### Calculated density, mean nearest-neighbour distance and elastic constant C12 of crystals of space group Pm-3m

This table covers 9 crystals of space group Pm-3m. For each crystal it gives the density, mean nearest-neighbour distance and elastic constant C12. The values come from calculations with CHGNet 0.3.0 in the chgnet package.

```
crystal,density (g/cm³),mean nearest-neighbour distance (Å),C12 (GPa)
HfRh3B,11.8,2.235,178
CeRh3B,10.0,2.297,172
LaRh3B,9.6,2.323,125
NdRh3B,9.9,2.309,113
S,3.2,2.563,98
Mg3NiO4,4.3,2.119,98
Se,6.0,2.794,68
Te,6.5,3.193,57
Sr3BiP,4.4,3.121,11
```

The elastic constant C12 ranges from 11 GPa for Sr3BiP to 178 GPa for HfRh3B. As a rule, a larger mean nearest-neighbour distance goes with a lower elastic constant C12 in this table. An exception is LaRh3B. Its mean nearest-neighbour distance of 2.323 Å is larger than the 2.119 Å of Mg3NiO4. Its elastic constant C12 of 125 GPa is higher than the 98 GPa of Mg3NiO4. Take the 4 crystals that contain boron. Their elastic constants C12 average 147 GPa. The remaining crystals average 66 GPa.